For 9 crystals that contain rhodium, the maximum atomic spin moments were calculated with LDA in Quantum ESPRESSO 7.5, and the results are collected in the table. The calculations start from structures that had already been relaxed with PBE. Unlike the other columns, the mean atomic mass is not calculated but taken from the formula of each crystal.

| crystal | structure | mean atomic mass (u) | max. spin moment of an atom (μB) |
|---|---|---|---|
| Co2PtRh | R-3m | 104 | 1.95 |
| Co2RhIr | R-3m | 103 | 1.71 |
| NiCuRh | P3m1 | 75 | 0.67 |
| Co2Rh | P-6m2 | 74 | 1.93 |
| Co2Rh | Immm | 74 | 1.82 |
| Sc2FeCoRh2 | C2/m | 68 | 2.20 |
| ScFeRh | Imma | 68 | 2.06 |
| Fe3Co2Rh | Pmma | 65 | 2.93 |
| Cu3RhN | Pm-3m | 62 | 0.00 |

The largest maximum atomic spin moment in the table belongs to Fe3Co2Rh (2.93 μB), the smallest to Cu3RhN (0.00 μB). Knowing the mean atomic mass of a crystal in this table says little about its maximum atomic spin moment. Taking the 6 crystals that contain cobalt as a group, their mean maximum atomic spin moment is 2.09 μB. The remaining crystals average 0.91 μB. A similar mean atomic mass does not guarantee a similar maximum atomic spin moment. NiCuRh (75 u) and Co2Rh (P-6m2) (74 u) are close in mean atomic mass, yet their maximum atomic spin moment is 0.67 μB and 1.93 μB.